Calculated Debye temperature, formation energy and mean nearest-neighbour distance of crystals that contain magnesium

This table covers 20 crystals that contain magnesium. For each it gives Debye temperature, formation energy and mean nearest-neighbour distance, as calculated with SevenNet-l3i5+D3(BJ) using SevenNet.

```
crystal                structure  elastic Debye temperature (K)  formation energy (eV/atom)  mean nearest-neighbour distance (Å)
Mg2In2O5                    C2/m                            478                     -2.0740                                 2.08
MgZnSi2O6                 Pmc2_1                            850                     -2.4144                                 1.84
Mg3ZnCd2Se3S3               P31m                            227                     -1.0142                                 2.45
MgTiO3                      C2/m                            628                     -2.9731                                 1.90
MgSc2PbO6                   Imm2                            474                     -2.5323                                 2.05
Mg4SiGe3N8                    P1                            671                     -0.8797                                 1.88
Mg2GeO4                    P-3m1                            600                     -2.3683                                 1.86
Mg3ZnSi2Sn2O12                P1                            470                     -2.2872                                 1.84
Cs3MgCl5                  I4/mcm                            155                     -2.1146                                 2.85
MgZn4CdO6                     Cm                            357                     -1.5747                                 2.00
Mg3Bi2S2Cl8                 C2/m                            192                     -1.2848                                 2.60
MgZn2CdO4                     Pm                            351                     -1.6321                                 2.01
Mg8TeSeS6                     Cm                            291                     -1.3635                                 2.46
Mg2Ga2O5                  P2_1/m                            492                     -2.2782                                 1.88
MgZnF4                    I4_1md                            473                     -2.9805                                 2.01
Mg4TeSe3                      Cm                            236                     -1.1098                                 2.59
MgHf2CdO6                     R3                            387                     -2.9149                                 2.07
MgTiO3          cubic perovskite                            728                     -2.5579                                 2.07
Mg2ZnO3                   P2_1/m                            678                     -2.3498                                 2.11
Mg3Zn2CdSe3S3               P31m                            242                     -1.0453                                 2.42
```

The Debye temperature ranges from 155 K for Cs3MgCl5 to 850 K for MgZnSi2O6. A larger mean nearest-neighbour distance goes with a lower Debye temperature in most cases here.

MgTiO3 (cubic perovskite) and Mg3ZnSi2Sn2O12 go against this. The mean nearest-neighbour distance of MgTiO3 (cubic perovskite) is larger, 2.07 Å against 1.84 Å. Yet its Debye temperature is higher, 728 K against 470 K. Mg2ZnO3 and MgZn4CdO6 likewise do not follow the tendency. With 2.11 Å, the mean nearest-neighbour distance of Mg2ZnO3 is larger than the 2.00 Å of MgZn4CdO6. Its Debye temperature of 678 K is nonetheless higher than 357 K. The 4 crystals that contain sulfur have a mean Debye temperature of 238 K. The rest average 502 K. Not all of these crystals may be possible to make. The calculations do not show this. Some are known only on paper.